## Calculated mean nearest-neighbour distance and surface energy, films with (010) faces

The table lists mean nearest-neighbour distance and surface energy for 16 films with (010) faces. We compute all values with PBEsol in GPAW.

| crystal | crystal structure | film | mean nearest-neighbour distance (Å) | surface energy (J/m²) |
|---|---|---|---|---|
| CsPbBr3(010) | Pnma | 6.8 Å | 2.9799 | 0.2 |
| Ge3Sn2Te4Se(010) | Cm | 4.2 Å | 2.7495 | 0.3 |
| Sc2GeTe2Se2(010) | Imm2 | 5.7 Å | 2.6547 | 0.3 |
| Sn3Te2Se(010) | C2/m | 19.7 Å | 2.9446 | 0.4 |
| InSn(010) | C2/m | 6.8 Å | 3.1122 | 0.4 |
| Ge2Sn3Pb(010) | Imm2 | 20.1 Å | 2.7063 | 0.7 |
| AlInP2(010) | Cm | 8.0 Å | 2.3866 | 0.7 |
| Al4AsP3(010) | Cm | 9.8 Å | 2.3576 | 0.9 |
| TiMo2S4(010) | C2/m | 4.7 Å | 2.3308 | 1.1 |
| WMoO4(010) | Cmmm | 7.0 Å | 1.9296 | 1.4 |
| NiIrGe2(010) | P2_1/m | 3.6 Å | 2.3515 | 1.4 |
| NiPtSiGe(010) | P2_1/m | 7.0 Å | 2.3040 | 1.7 |
| Pt3Ge(010) | C2/m | 11.7 Å | 2.4825 | 2.0 |
| NbWSi3Ge(010) | Amm2 | 9.2 Å | 2.5880 | 2.3 |
| AlMo3(010) | Immm | 4.4 Å | 2.5855 | 2.6 |
| TaWC2(010) | C2/m | 6.2 Å | 2.0837 | 3.1 |

We see a general tendency for a higher surface energy to go with a smaller mean nearest-neighbour distance. NbWSi3Ge(010) and TiMo2S4(010) do not fit the tendency. With the higher surface energy (2.3 J/m² against 1.1 J/m²), NbWSi3Ge(010) still has the larger mean nearest-neighbour distance (2.5880 Å against 2.3308 Å). One more counterexample comes from AlMo3(010) and WMoO4(010). For surface energy, we get 2.6 J/m² for AlMo3(010) and 1.4 J/m² for WMoO4(010). For mean nearest-neighbour distance, we get 2.5855 Å for AlMo3(010) and 1.9296 Å for WMoO4(010). So AlMo3(010) has the higher surface energy but the larger mean nearest-neighbour distance.